## Mean nearest-neighbour distance, Young's modulus and elastic constant C33 in a set of crystals of space group R-3m

Below are the mean nearest-neighbour distance, Young's modulus and elastic constant C33 of 17 crystals of space group R-3m. They were calculated with PET-MAD-S 1.6+D3(BJ). The program was UPET.

```
crystal,mean nearest-neighbour distance (Å),Young's modulus (GPa),C33 (GPa)
MgI2,2.91,28,25.97
Bi2Se3,2.89,48,43.16
SrCaI2F2,2.78,26,25.21
BaSr3F8,2.50,85,114.22
MgCl2,2.50,36,23.45
InP,2.38,75,142.87
NaBiF4,2.34,62,45.74
NaSbF4,2.27,77,73.70
LiBiF4,2.19,52,46.37
YSc2Al2N5,2.16,357,467.71
NaAsF4,2.15,56,82.70
Sc2Al2InN5,2.14,385,502.45
YSc3Al4N8,2.11,388,496.70
Sc3Al4InN8,2.10,413,538.43
MgGeN2,2.06,392,493.99
Zr3Si3N8,1.97,221,470.05
V3Al3N8,1.86,326,415.43
```

Where the Young's modulus is higher, the elastic constant C33 is usually higher too. MgGeN2 and Sc2Al2InN5 form an exception. MgGeN2 has the higher Young's modulus of the two, with 392 GPa against 385 GPa. Its elastic constant C33, however, is lower, with 493.99 GPa against 502.45 GPa. Going down the group in NaAsF4 82.70 GPa, NaSbF4 73.70 GPa, NaBiF4 45.74 GPa, the elastic constant C33 decreases step by step.